Table of mean nearest-neighbour distance and maximum zone-centre phonon frequency without LO shift for crystals that contain iridium

For 12 crystals that contain iridium, the mean nearest-neighbour distance and maximum zone-centre phonon frequency without LO shift were computed with PBEsol using VASP 6.6.1, and the results are collected in the following table.

```
crystal     structure  mean nearest-neighbour distance (Å)  max. phonon at Γ, no LO shift (cm⁻¹)
Ti7Ir            Pm-3                                 2.55                                 302.6
NiIrSiGe         P4mm                                 2.42                                 327.7
AgIr             Cmmm                                 2.70                                 198.6
CeIrAs       P6_3/mmc                                 2.67                                 241.0
Co2AgIr        P4/mmm                                 2.61                                 243.0
CoNiIrMo         Pmmm                                 2.57                                 240.7
CrIr3      Cu3Au type                                 2.67                                 187.7
CoIrSi2        P4/mmm                                 2.44                                 454.2
Cu7Ir          P4/mmm                                 2.53                                 253.5
IrS2           rutile                                 2.31                                 487.4
LaIr2     cubic Laves                                 2.86                                 202.0
CoIrSi4        P4/mmm                                 2.33                                 412.1
```

An inverse relation between mean nearest-neighbour distance and maximum zone-centre phonon frequency without LO shift is observed: a larger mean nearest-neighbour distance mostly goes with a lower maximum zone-centre phonon frequency without LO shift. Compare LaIr2 and CrIr3: the mean nearest-neighbour distance is larger for LaIr2 (2.86 Å against 2.67 Å), whereas the maximum zone-centre phonon frequency without LO shift of LaIr2 is higher (202.0 cm⁻¹ against 187.7 cm⁻¹). This does not follow the tendency. For NiIrSiGe and CoIrSi2, the mean nearest-neighbour distances agree closely (2.42 Å and 2.44 Å), while the maximum zone-centre phonon frequency without LO shift is 327.7 cm⁻¹ for the first and 454.2 cm⁻¹ for the second.